The following table gathers the maximum zone-centre phonon frequency without LO shift, mean nearest-neighbour distance and minimum optical phonon frequency of 15 crystals of space group I4_1/amd. All values come from calculations with SevenNet-0, carried out in SevenNet 0.13.0.

```json
[
  {"crystal": "MnPbSe2", "max. phonon at Γ, no LO shift (cm⁻¹)": 165.2, "mean nearest-neighbour distance (Å)": 2.847, "min. optical phonon at Γ (cm⁻¹)": 36.8},
  {"crystal": "MnCdSe2", "max. phonon at Γ, no LO shift (cm⁻¹)": 167.8, "mean nearest-neighbour distance (Å)": 2.769, "min. optical phonon at Γ (cm⁻¹)": 44.5},
  {"crystal": "ZnHgF4", "max. phonon at Γ, no LO shift (cm⁻¹)": 397.9, "mean nearest-neighbour distance (Å)": 2.263, "min. optical phonon at Γ (cm⁻¹)": -174.0},
  {"crystal": "ZnSnO2", "max. phonon at Γ, no LO shift (cm⁻¹)": 400.1, "mean nearest-neighbour distance (Å)": 2.083, "min. optical phonon at Γ (cm⁻¹)": -274.8},
  {"crystal": "ZnCdF4", "max. phonon at Γ, no LO shift (cm⁻¹)": 404.8, "mean nearest-neighbour distance (Å)": 2.249, "min. optical phonon at Γ (cm⁻¹)": -171.1},
  {"crystal": "MgZnF4", "max. phonon at Γ, no LO shift (cm⁻¹)": 438.7, "mean nearest-neighbour distance (Å)": 2.168, "min. optical phonon at Γ (cm⁻¹)": -158.2},
  {"crystal": "ZrSiSe4", "max. phonon at Γ, no LO shift (cm⁻¹)": 455.0, "mean nearest-neighbour distance (Å)": 2.368, "min. optical phonon at Γ (cm⁻¹)": -34.0},
  {"crystal": "CaZnO2", "max. phonon at Γ, no LO shift (cm⁻¹)": 475.1, "mean nearest-neighbour distance (Å)": 2.111, "min. optical phonon at Γ (cm⁻¹)": -117.4},
  {"crystal": "TiO2", "max. phonon at Γ, no LO shift (cm⁻¹)": 545.8, "mean nearest-neighbour distance (Å)": 1.952, "min. optical phonon at Γ (cm⁻¹)": 80.7},
  {"crystal": "ZrO2", "max. phonon at Γ, no LO shift (cm⁻¹)": 582.6, "mean nearest-neighbour distance (Å)": 2.099, "min. optical phonon at Γ (cm⁻¹)": 130.8},
  {"crystal": "HfNbO4", "max. phonon at Γ, no LO shift (cm⁻¹)": 591.4, "mean nearest-neighbour distance (Å)": 2.191, "min. optical phonon at Γ (cm⁻¹)": -159.7},
  {"crystal": "HfO2", "max. phonon at Γ, no LO shift (cm⁻¹)": 603.8, "mean nearest-neighbour distance (Å)": 2.070, "min. optical phonon at Γ (cm⁻¹)": 104.8},
  {"crystal": "SiO2", "max. phonon at Γ, no LO shift (cm⁻¹)": 881.6, "mean nearest-neighbour distance (Å)": 1.767, "min. optical phonon at Γ (cm⁻¹)": 301.5},
  {"crystal": "BSbO4", "max. phonon at Γ, no LO shift (cm⁻¹)": 947.6, "mean nearest-neighbour distance (Å)": 1.589, "min. optical phonon at Γ (cm⁻¹)": 166.1},
  {"crystal": "ZrSiO4", "max. phonon at Γ, no LO shift (cm⁻¹)": 956.6, "mean nearest-neighbour distance (Å)": 1.728, "min. optical phonon at Γ (cm⁻¹)": 142.5}
]
```

The table suggests that the maximum zone-centre phonon frequency without LO shift generally runs against the mean nearest-neighbour distance: crystals whose mean nearest-neighbour distance is larger mostly have a maximum zone-centre phonon frequency without LO shift that is lower. The tendency does not hold for HfNbO4 and ZnSnO2. With a larger mean nearest-neighbour distance (2.191 Å against 2.083 Å), HfNbO4 still has a higher maximum zone-centre phonon frequency without LO shift (591.4 cm⁻¹ against 400.1 cm⁻¹). As we read down the table of phonon frequencies, we should keep in mind that a negative value denotes an imaginary frequency, and that this signals an unstable structure in the form considered.